## Films with (110) faces: density of states near the Fermi level and surface energy

The following table gives calculated density of states near the Fermi level and surface energy for 15 films with (110) faces. The calculations used PBEsol and were carried out with VASP.

```
crystal,crystal structure,film,DOS within 0.2 eV of the Fermi level (states/eV per atom),surface energy (J/m²)
CePt(110),Cmcm,7.2 Å,4.04,1.4
DyNiSb(110),half-Heusler,4.4 Å,2.51,1.2
Co2NiMo2(110),I4/mmm,7.4 Å,1.39,3.0
AlCoNiRu(110),F-43m,4.1 Å,1.34,2.3
ScRu(110),CsCl type,6.7 Å,1.17,2.1
MnFe2Ni3(110),Pmmm,6.1 Å,0.98,2.4
ZnCo2Ge(110),Heusler,6.0 Å,0.95,1.7
Zr2ZnPt(110),P4mm,4.7 Å,0.91,1.6
ZrRu(110),CsCl type,4.6 Å,0.69,2.1
CoMoSi(110),half-Heusler,5.8 Å,0.61,2.3
TiNbGe4(110),F222,4.3 Å,0.49,1.3
LiMgSn(110),half-Heusler,11.2 Å,0.42,0.4
MoB4(110),Immm,5.1 Å,0.39,2.3
CrB4(110),Immm,7.3 Å,0.39,2.7
LiMgSb(110),half-Heusler,11.2 Å,0.08,0.4
```

These data do not suggest a clear dependence of the density of states near the Fermi level on the surface energy. For the 3 crystals that contain molybdenum, the surface energy averages 2.5 J/m². The other crystals average 1.6 J/m².